# Table of transverse speed of sound and minimum optical phonon frequency: crystals that contain caesium

The table below lists the transverse speed of sound and minimum optical phonon frequency of 15 crystals that contain caesium, calculated at the PET-OMAD-S level with UPET 0.3.1.

```
crystal                     transverse speed of sound (km/s)  min. optical phonon at Γ (cm⁻¹)
CsPbI2Cl (Pmmm)                                         0.94                           -39.79
Cs3TaO8 (I-42m)                                         1.44                            29.76
CsBiTe2 (R-3m)                                          1.37                            44.17
CsLi3S2 (P-3m1)                                         1.39                           -63.80
CsAu4Se3 (P4/mmm)                                       1.00                           -61.30
CsSnI2Cl (Pmmm)                                         1.18                           -44.04
CsLaS2 (R-3m)                                           1.98                            53.77
CsCdIBr2 (P4/mmm)                                       1.65                            13.97
CsCaH3 (cubic perovskite)                               2.66                           112.41
CsCaF3 (cubic perovskite)                               2.66                            83.69
CsAg4Se3 (P4/mmm)                                       1.20                            34.40
Cs2NaScF6 (Fm-3m)                                       2.17                            73.58
CsPbBr3 (cubic perovskite)                              1.25                           -26.55
CsSb2 (cubic Laves)                                     1.78                            24.83
CsLiTe (P4/nmm)                                         1.34                            46.07
```

CsCaH3 shows the highest minimum optical phonon frequency in the table, at 112.41 cm⁻¹, whilst CsLi3S2 shows the lowest, at -63.80 cm⁻¹. Crystals whose transverse speed of sound is higher mostly show a higher minimum optical phonon frequency as well. Compare CsLi3S2 with CsAg4Se3: transverse speed of sound 1.39 km/s against 1.20 km/s, minimum optical phonon frequency -63.80 cm⁻¹ against 34.40 cm⁻¹. Here the higher transverse speed of sound comes with a lower minimum optical phonon frequency, contrary to the tendency. The comparison of CsCdIBr2 with CsLiTe also runs counter to the pattern. The transverse speed of sound is higher for CsCdIBr2 (1.65 km/s against 1.34 km/s), whereas the minimum optical phonon frequency of CsCdIBr2 is lower (13.97 cm⁻¹ against 46.07 cm⁻¹). For the 3 entries that contain iodine, the mean minimum optical phonon frequency is -23.29 cm⁻¹. The remaining entries have a mean of 29.25 cm⁻¹. The phonon table reports imaginary frequencies as negative numbers. A structure showing such a value is not stable in the form considered. Whether each of these crystals can actually be prepared is not shown by such calculations, and some of them are purely hypothetical.